Crystals that contain phosphorus: density of states near the Fermi level, density and mean nearest-neighbour distance

Values of density of states near the Fermi level, density and mean nearest-neighbour distance were computed with PBE+D3(BJ) in VASP for 16 crystals that contain phosphorus. They are listed below.

```
crystal    structure  DOS within 0.2 eV of the Fermi level (states/eV per atom)  density (g/cm³)  mean nearest-neighbour distance (Å)
ScNbPTe2         R3m                                                       0.69            6.326                                 2.66
NbBiP2I2        P2/m                                                       0.46            6.243                                 2.64
ScTl2AsP2      P-6m2                                                       0.28            5.822                                 2.62
ScNbP2Cl2      P-6m2                                                       0.58            3.977                                 2.60
NbPBr          P-6m2                                                       0.45            5.835                                 2.58
AuSbPI          P3m1                                                       0.52            7.175                                 2.55
AuSbPCl         P3m1                                                       0.37            6.683                                 2.46
AlInP2         P-3m1                                                       0.40            3.935                                 2.46
ScGa2AsP2      P-6m2                                                       0.13            3.667                                 2.45
NbPS4          P-6m2                                                       0.61            3.877                                 2.43
NbPF           P-6m2                                                       0.42            5.134                                 2.41
ScAu2AsP2      P-6m2                                                       0.29            7.392                                 2.41
Na5PF2        P4/mmm                                                       0.06            1.908                                 2.38
AlSbPN          P3m1                                                       0.17            4.314                                 2.21
Al2GaPN4        Pmm2                                                       0.15            3.503                                 1.79
Al2B2PN3         R3m                                                       0.06            3.203                                 1.72
```

With 2.66 Å, ScNbPTe2 has the largest mean nearest-neighbour distance in the table, while Al2B2PN3 has the smallest, 1.72 Å. The density of states near the Fermi level and the mean nearest-neighbour distance tend to increase together: crystals with a higher density of states near the Fermi level mostly have a larger mean nearest-neighbour distance. NbPS4 has a higher density of states near the Fermi level than ScTl2AsP2 (0.61 states/eV per atom against 0.28 states/eV per atom), but its mean nearest-neighbour distance is smaller (2.43 Å against 2.62 Å).